# Crystals of space group I-4m2, mean nearest-neighbour distances from calculation

For 7 crystals of space group I-4m2, mean nearest-neighbour distances were computed at the MACE-MPA-0 level using MACE 0.3.16 and are summarized in the table. The mean atomic mass is not a calculated quantity. It follows directly from the chemical formula.

| crystal | mean atomic mass (u) | mean nearest-neighbour distance (Å) |
|---|---|---|
| SmGa3Ag | 93.5 | 2.671 |
| Si3Ge5Pb2 | 86.2 | 2.493 |
| CaCoNiSb2 | 80.2 | 2.667 |
| RbKSeBr6 | 75.9 | 2.880 |
| Ga2InP3 | 57.9 | 2.431 |
| NbInO4 | 45.3 | 2.036 |
| VMnC | 39.3 | 1.970 |

The data show a general trend of mean nearest-neighbour distance rising with mean atomic mass. Compared with RbKSeBr6, Si3Ge5Pb2 has a higher mean atomic mass (86.2 u against 75.9 u), while its mean nearest-neighbour distance is smaller (2.493 Å against 2.880 Å). Among the listed crystals, mean nearest-neighbour distance is largest for RbKSeBr6 (2.880 Å) and smallest for VMnC (1.970 Å).